Computed band gaps of selected crystals that contain scandium

I calculated the band gaps for 15 crystals that contain scandium with LDA, using GPAW 26.7.0, and list the results below. All structures used here had first been relaxed with PBE. The mean atomic mass column comes from the formula alone, not from the calculations.

| crystal | structure | mean atomic mass (u) | band gap (eV) |
|---|---|---|---|
| NaScF4 | R-3m | 24.0 | 6.055 |
| YScO3 | P2/m | 36.4 | 3.415 |
| Sc2AlGa3N6 | Cm | 34.2 | 1.913 |
| Sc2InN3 | Immm | 41.1 | 1.059 |
| YSc3Ga2N6 | Pmm2 | 37.3 | 0.775 |
| ScAlGaN3 | I4mm | 30.6 | 0.729 |
| Sc5Ga2N7 | C2/m | 33.0 | 0.388 |
| ScInCdC2 | P-4m2 | 59.2 | 0.356 |
| ScGaCdC2 | P-4m2 | 50.2 | 0.262 |
| ScTaPb4 | F222 | 175.8 | 0.000 |
| ScCoSn | Fmmm | 74.2 | 0.000 |
| ScRe5Sn2C2 | I4/mmm | 123.7 | 0.000 |
| Sc2TaNbSe6 | R3 | 83.8 | 0.000 |
| ScHfN2F | P-6m2 | 54.1 | 0.000 |
| ScP | rock salt | 38.0 | 0.000 |

As a rule, a larger band gap goes with a lower mean atomic mass here, with some exceptions. The tendency does not hold for ScInCdC2 and ScP. Although ScInCdC2 has the larger band gap, 0.356 eV compared with 0.000 eV, its mean atomic mass of 59.2 u is higher than the 38.0 u of ScP. I expect the band gaps from LDA to be smaller than measured ones, as is usual for this method. The calculations do not establish that each of these crystals can be made, and some of them are purely hypothetical.